Calculated values of lattice parameter a, minimum optical phonon frequency and maximum zone-centre phonon frequency without LO shift for crystals of space group I4mm that contain carbon

This table holds calculated values, not measured ones: the lattice parameter a, minimum optical phonon frequency and maximum zone-centre phonon frequency without LO shift of 11 crystals of space group I4mm that contain carbon, obtained with SevenNet-l3i5 in SevenNet. The mean atomic mass is given by the formula and does not depend on the calculations.

| crystal | a (Å) | min. optical phonon at Γ (cm⁻¹) | mean atomic mass (u) | max. phonon at Γ, no LO shift (cm⁻¹) |
|---|---|---|---|---|
| TaNbCrC3 | 3.12 | 88.6 | 60 | 764.98 |
| HfTaNbC3 | 3.22 | 108.4 | 81 | 653.76 |
| HfTa3NbC5 | 3.20 | 75.7 | 87 | 625.76 |
| Zr2NbCN2 | 3.26 | 119.5 | 53 | 567.21 |
| Nb2AlCN2 | 3.13 | 71.9 | 42 | 650.42 |
| Ti2VCN2 | 2.99 | 152.8 | 31 | 686.53 |
| Zr2HfCN2 | 3.27 | 117.2 | 67 | 559.57 |
| TaNbVC3 | 3.12 | 108.4 | 60 | 762.02 |
| TaNbMoC3 | 3.14 | -86.6 | 68 | 635.35 |
| TiTaNbC3 | 3.15 | 123.4 | 60 | 720.01 |
| Nb2WCN2 | 3.13 | 31.2 | 68 | 758.27 |

The lattice parameter a ranges from 2.99 Å for Ti2VCN2 to 3.27 Å for Zr2HfCN2. As a tendency, the maximum zone-centre phonon frequency without LO shift falls as the lattice parameter a rises in this table. The tendency does not hold for TiTaNbC3 and Nb2AlCN2. The lattice parameter a of TiTaNbC3 is 3.15 Å and that of Nb2AlCN2 is 3.13 Å, but the maximum zone-centre phonon frequency without LO shift of TiTaNbC3, 720.01 cm⁻¹, is higher than the 650.42 cm⁻¹ of Nb2AlCN2. The tendency is likewise broken by HfTaNbC3 and TaNbMoC3: the lattice parameter a is larger for HfTaNbC3 (3.22 Å) than for TaNbMoC3 (3.14 Å), but the maximum zone-centre phonon frequency without LO shift is higher for HfTaNbC3 (653.76 cm⁻¹) than for TaNbMoC3 (635.35 cm⁻¹). Of the crystals in the table, 3 contain hafnium. Their mean lattice parameter a is 3.23 Å, while the others average 3.13 Å.

Where you see a negative phonon frequency in the table, read it as an imaginary frequency. It shows that the structure is not stable in this form.